The density, volume per atom, basal-plane lattice thermal conductivity at 300 K and formation energy of 7 crystals that contain sulfur were calculated with PET-MAD-S 1.6, using UPET, and are given in the table.

| crystal | density (g/cm³) | volume per atom (Å³) | basal-plane lattice thermal conductivity at 300 K (W/(m K)) | formation energy (eV/atom) |
|---|---|---|---|---|
| Mg3SeS2 (I-4m2) | 2.5 | 23.88 | 21 | -1.603 |
| ScCuS2 (P3m1) | 3.9 | 18.17 | 5 | -1.531 |
| ZnCdSeS (R3m) | 5.0 | 23.99 | 11 | -0.858 |
| Cd2SeS (P-4m2) | 5.2 | 27.04 | 9 | -0.791 |
| Cd2HgSeS2 (I-4m2) | 5.9 | 26.77 | 1 | -0.603 |
| ZnHgSeS (R3m) | 6.4 | 24.35 | 2 | -0.566 |
| CdHgS2 (P3m1) | 6.1 | 25.77 | 2 | -0.528 |

Basal-plane lattice thermal conductivity at 300 K tends to be lower where formation energy is higher. One exception: the formation energy of CdHgS2 is higher than that of Cd2HgSeS2, -0.528 eV/atom against -0.603 eV/atom, yet its basal-plane lattice thermal conductivity at 300 K, 2 W/(m K), is higher than 1 W/(m K). Basal-plane lattice thermal conductivity at 300 K spans from 1 W/(m K) for Cd2HgSeS2 to 21 W/(m K) for Mg3SeS2. Mean basal-plane lattice thermal conductivity at 300 K: 2 W/(m K) for the 3 crystals that contain mercury, 12 W/(m K) for the others. These calculations do not show whether all of these crystals can be made. Some exist only on paper.